The table reports outward shift of the neighbours, maximum shift of a host atom and maximum gap near the Fermi level for 18 point defects in crystals that contain gallium. These values were not measured but calculated, with r2SCAN in the unnamed code.

| crystal | crystal structure | defect | mean outward shift of neighbours (Å) | max. shift of a host atom (Å) | max. gap near the Fermi level (eV) |
|---|---|---|---|---|---|
| Al3GaO6 | R3 | Ga-on-Al antisite (site 2 of 3), cell of 70 atoms | 0.05 | 0.07 | 5.70 |
| Ga3In2Sb5 | C2 | In vacancy, cell of 29 atoms | −0.32 | 0.37 | 0.35 |
| Ga2Ag2Te3S | C2 | Ga vacancy, cell of 31 atoms | −0.15 | 0.30 | 0.92 |
| Ga3InAs4 | P-43m | As vacancy, cell of 31 atoms | −0.24 | 0.93 | 0.57 |
| CaGa4O7 | C2/c | O vacancy (site 3 of 4), cell of 23 atoms | −0.22 | 0.29 | 3.09 |
| Ga3InO6 | Cm | In-on-Ga antisite (site 2 of 3), cell of 30 atoms | 0.16 | 0.18 | 2.53 |
| GaAlN2 | Cm | Ga vacancy (site 1 of 3), cell of 35 atoms | 0.16 | 0.19 | 2.14 |
| AlGa2InO6 | R3 | In-on-Al antisite, cell of 40 atoms | 0.17 | 0.23 | 3.34 |
| GaInCu2O4 | Pmma | O vacancy (next to 1 Cu, 2 Ga and 1 In), cell of 31 atoms | −0.08 | 0.80 | 1.21 |
| Al4Ga3AsP6 | R3m | Al-on-Ga antisite (next to 1 As and 3 P), cell of 42 atoms | 0.00 | 0.00 | 1.47 |
| Ga5InN6 | P3m1 | N vacancy (site 5 of 6), cell of 47 atoms | −0.03 | 0.12 | 1.43 |
| GaIn5Se6 | – | In vacancy (site 4 of 5), sheet, cell of 35 atoms | −0.64 | 0.99 | 1.56 |
| Ga4SbAsP2 | I-4 | As vacancy, cell of 39 atoms | −0.18 | 0.71 | 0.61 |
| Sc3GaO6 | R-3 | O vacancy, cell of 39 atoms | −0.07 | 0.64 | 2.94 |
| Mg2Al3GaO8 | R-3m | O vacancy (next to 3 Al and 1 Mg), cell of 27 atoms | −0.04 | 0.14 | 2.68 |
| Al5GaN6 | Cm | Ga-on-Al antisite (site 3 of 5), cell of 36 atoms | 0.05 | 0.06 | 4.22 |
| Ga3In4AsP6 | Cm | P-on-In antisite (site 3 of 4), cell of 28 atoms | −0.11 | 0.29 | 0.43 |
| GaAlP2 | P3m1 | P-on-Al antisite, cell of 36 atoms | 0.03 | 0.07 | 0.57 |

The largest outward shift of the neighbours in the table is found for the In-on-Al antisite in AlGa2InO6 (0.17 Å), and the smallest outward shift of the neighbours for the In vacancy in GaIn5Se6 (−0.64 Å). In most cases, the outward shift of the neighbours is smaller where the maximum shift of a host atom is larger. One deviation is seen for the In-on-Al antisite in AlGa2InO6 compared with the Al-on-Ga antisite in Al4Ga3AsP6: the maximum shift of a host atom is larger for the In-on-Al antisite in AlGa2InO6 (0.23 Å) than for the Al-on-Ga antisite in Al4Ga3AsP6 (0.00 Å), whereas the outward shift of the neighbours of the In-on-Al antisite in AlGa2InO6 (0.17 Å) is larger than that of the Al-on-Ga antisite in Al4Ga3AsP6 (0.00 Å). The O vacancy in GaInCu2O4 and the O vacancy in CaGa4O7 likewise run counter to the trend, since for the O vacancy in GaInCu2O4 a larger maximum shift of a host atom (0.80 Å versus 0.29 Å) is accompanied by a larger outward shift of the neighbours (−0.08 Å versus −0.22 Å). A mean outward shift of the neighbours of 0.06 Å is obtained for the 7 crystals that contain aluminium, and one of −0.17 Å for the rest.